Computed volume per atom and density of crystals of space group R-3m that contain carbon

For 16 crystals of space group R-3m that contain carbon, the volume per atom and density given here come from SevenNet-l3i5 calculations run in SevenNet 0.13.0. The mean atomic mass is not a calculated result but follows from the formula.

```
crystal   volume per atom (Å³)  mean atomic mass (u)  density (g/cm³)
Hf5CN4                  11.863                    96             13.4
Hf3TiC4                 11.977                    79             10.9
HfNbC2                  11.931                    74             10.3
Y6AlGaC2                23.275                    65              4.7
In2CO                   14.013                    64              7.6
Y2C                     23.135                    63              4.5
Zr5C2N3                 12.643                    52              6.9
Nb2BC                   11.934                    52              7.3
Zr2CN                   12.744                    52              6.8
Zr4C3N                  12.989                    52              6.6
Ti3TaC4                 10.483                    47              7.4
VMoC2                    9.791                    43              7.2
TiNbC2                  10.819                    41              6.3
Ti4C3N                  10.040                    30              5.0
ScTiC2                  11.362                    29              4.3
SiC                     11.327                    20              2.9
```

As a rule, though not strictly, mean atomic masses and densities rise together in this table. The tendency does not hold for Y6AlGaC2 and Ti3TaC4. With a higher mean atomic mass (65 u against 47 u), Y6AlGaC2 still has a lower density (4.7 g/cm³ against 7.4 g/cm³). Despite heavier atoms, Y6AlGaC2 has the lower density. The reason is the volume per atom: 23.275 Å³ for Y6AlGaC2 against 10.483 Å³ for Ti3TaC4. Density is the mean atomic mass divided by that volume. Averaged over the 3 crystals that contain hafnium, the density is 11.5 g/cm³, compared with 6.0 g/cm³ for the rest. The density ranges from 2.9 g/cm³ for SiC to 13.4 g/cm³ for Hf5CN4.